# Crystals of space group I4/mmm: mean nearest-neighbour distance and formation energy

Below are the mean nearest-neighbour distance and formation energy of 18 crystals of space group I4/mmm. All values come from MACE-MPA-0 calculations run in MACE 0.3.16.

| crystal | mean nearest-neighbour distance (Å) | formation energy (eV/atom) |
|---|---|---|
| ZrAgGe | 2.7706 | -0.471 |
| Zr3Ti2O10 | 2.1656 | -3.204 |
| Zr4HfO10 | 2.2235 | -3.494 |
| W2Mo | 2.7423 | 0.000 |
| BaMn2As2 | 2.6020 | -0.585 |
| Hf2Ag | 3.0071 | -0.115 |
| Cd2SiO4 | 1.9557 | -1.711 |
| ZnIn2O4 | 1.9882 | -1.161 |
| NaCuO | 2.0252 | -1.096 |
| SiPb2O4 | 2.0427 | -1.808 |
| Zr2Cd | 3.1476 | -0.128 |
| SrLi2Nb2O7 | 2.0649 | -2.766 |
| SrCo2As2 | 2.5200 | -0.616 |
| Cs2PdI6 | 3.0232 | -0.956 |
| Ba3Zr2O7 | 2.2919 | -3.273 |
| Hf2TiC2O | 2.1694 | -1.564 |
| Ce2Sb | 3.1989 | -0.735 |
| W2MoSi6 | 2.6118 | -0.415 |

Crystals with a higher formation energy tend to have a larger mean nearest-neighbour distance as well, though not in every case. One exception is ZnIn2O4 compared with Zr4HfO10: ZnIn2O4 has the higher formation energy of the two (-1.161 eV/atom against -3.494 eV/atom), yet its mean nearest-neighbour distance is smaller (1.9882 Å against 2.2235 Å).